**Calculated band gap, mean nearest-neighbour distance and lattice parameter c of crystals of space group R3m that contain fluorine**

Below are 6 crystals of space group R3m that contain fluorine. Their band gap, mean nearest-neighbour distance and lattice parameter c come from vdW-DF-cx calculations run in SIESTA 5.4.2. The mean atomic mass is not a calculated result. It follows directly from the formula.

```
crystal,band gap (eV),mean atomic mass (u),mean nearest-neighbour distance (Å),c (Å)
ScAuH2F2,0.00,46.99,1.92,25.5707
ScCuH2F2,0.00,24.75,1.91,23.2083
ScInH2F2,0.67,33.30,2.04,27.4899
KScH2F2,3.43,20.68,2.14,20.4071
SrCaNF,1.88,40.18,2.50,17.8827
NaScH2F2,3.30,17.99,2.10,18.6777
```

- Sorting by lattice parameter c roughly sorts by mean nearest-neighbour distance as well, but in the opposite direction.
- Compare ScInH2F2 and ScCuH2F2: the lattice parameter c is 27.4899 Å for ScInH2F2 and 23.2083 Å for ScCuH2F2, while the mean nearest-neighbour distance is 2.04 Å and 1.91 Å. So here the larger lattice parameter c goes with the larger mean nearest-neighbour distance.
- The lattice parameter c ranges from 17.8827 Å for SrCaNF up to 27.4899 Å for ScInH2F2.